Calculations with PBEsol in GPAW give the electron affinity and ionisation energy of the 14 films that contain aluminium listed here.

| crystal | crystal structure | film | electron affinity (eV) | ionisation energy (eV) |
|---|---|---|---|---|
| Al2S3(0001) | R-3c | 5.4 Å | 3.99 | 6.0 |
| Al2GaP3(010) | Imm2 | 5.8 Å | 5.00 | 5.5 |
| Al3InN4(010) | Cm | 4.8 Å | 4.14 | 5.3 |
| AlBN2(010) | Pmc2_1 | 10.0 Å | 3.21 | 5.3 |
| Al2SiO5(001) | Cmcm | 4.5 Å | 2.49 | 5.3 |
| AlGa3SbAs3(010) | Cm | 4.1 Å | 3.74 | 5.2 |
| Al3SbAs2(100) | Imm2 | 8.3 Å | 4.25 | 5.2 |
| GaAlAs2(110) | I-42d | 10.0 Å | 4.47 | 5.2 |
| Al2In3SbAs4(010) | Cm | 6.4 Å | 4.79 | 5.1 |
| AlIn2As3(010) | Imm2 | 18.9 Å | 4.23 | 5.0 |
| AlGaAg2As2I2(100) | C2 | 15.3 Å | 4.32 | 4.9 |
| AlGaInSb3(010) | Imm2 | 4.4 Å | 3.84 | 4.8 |
| AlCoO3(0001) | R-3 | 4.3 Å | 2.93 | 3.8 |
| NaAlGe(100) | P4/nmm | 4.2 Å | 3.05 | 3.1 |

Knowing the electron affinity of a crystal in this table says little about its ionisation energy. Among these crystals, the ionisation energy is highest for Al2S3(0001) and lowest for NaAlGe(100), at 6.0 eV and 3.1 eV respectively.